We calculated the ionisation energy, minimum direct gap and electron affinity of 13 single layers with HSEsol, using VASP 6.6.1, and collected the results in this table. For the structures, we relied on a prior relaxation with PBE+D3(BJ).

```
crystal  ionisation energy (eV)  minimum direct gap (eV)  electron affinity (eV)
Zn2AsBr                     4.7                    0.885                    3.83
AuI                         5.6                    2.909                    2.96
MoSe2                       5.8                    2.139                    3.67
As2Se3                      5.8                    2.457                    3.61
CuAgI2                      6.0                    2.974                    3.02
ZrSe2                       6.1                    1.826                    5.06
GaSe                        6.4                    2.986                    3.53
InS                         7.0                    2.837                    4.25
PtS2                        7.1                    2.825                    4.44
ZrNCl                       7.4                    3.215                    4.50
CaCdBr4                     8.3                    4.593                    3.72
MgCl2                       9.2                    7.376                    1.86
NiO2                        9.8                    3.140                    6.95
```

The highest ionisation energy in the table belongs to NiO2, at 9.8 eV, and the lowest ionisation energy belongs to Zn2AsBr, at 4.7 eV. The minimum direct gap and the ionisation energy mostly move together, so a larger minimum direct gap usually means a higher ionisation energy. AuI doesn't follow this tendency: its minimum direct gap is larger than that of ZrSe2 (2.909 eV against 1.826 eV), yet its ionisation energy is lower (5.6 eV against 6.1 eV).